The minimum direct gap and electron affinity below are computed values. We got them with PBEsol in SIESTA 5.4.2, for 12 films with (110) faces that contain tin.

```
crystal            crystal structure                             film  minimum direct gap (eV)  electron affinity (eV)
ZrPtSn2Te8(110)                    –          11 Å, Zr at the surface                    0.255                   4.591
HfPtSn2Te8(110)                    –          11 Å, Hf at the surface                    0.330                   4.568
Sn2H(110)                          –  9 Å, H-capped, H at the surface                    0.425                   4.143
Ti3Sn3Se2S10(110)                  –           8 Å, Se at the surface                    0.474                   5.465
Cs2SnI4Br2(110)                 Imm2                           13.2 Å                    0.479                   4.989
TiSnS4(110)                        –            8 Å, S at the surface                    0.497                   5.441
TiPtSn2Te8(110)                    –          11 Å, Ti at the surface                    0.526                   4.589
GeSn(110)                zinc blende                 10.8 Å, H-capped                    0.595                   3.756
Sn(110)                      diamond                  6.9 Å, H-capped                    0.907                   3.695
SiGe2Sn(110)                   I-42d                  4.1 Å, H-capped                    2.107                   2.926
SnC(110)                 zinc blende                  7.2 Å, H-capped                    2.214                   2.392
MoSnO4(110)                   I4_1md                            4.7 Å                    2.878                   3.850
```

- Which crystal has the largest minimum direct gap? That's MoSnO4(110), at 2.878 eV. The smallest belongs to ZrPtSn2Te8(110), at 0.255 eV.
- The electron affinity and the minimum direct gap mostly pull in opposite directions. The crystals with the larger electron affinity tend to have the smaller minimum direct gap.
- Here's an exception. The electron affinity of TiSnS4(110), 5.441 eV, is larger than the 4.568 eV of HfPtSn2Te8(110). Even so, the minimum direct gap of TiSnS4(110) is larger: 0.497 eV, where HfPtSn2Te8(110) has 0.330 eV.
- Here's another one. Ti3Sn3Se2S10(110) has the larger electron affinity, 5.465 eV against 4.591 eV for ZrPtSn2Te8(110). But its minimum direct gap is larger: 0.474 eV against 0.255 eV.
- Now group them. Crystals that contain tellurium: 3 of them, mean minimum direct gap 0.370 eV. All the others: mean minimum direct gap 1.175 eV.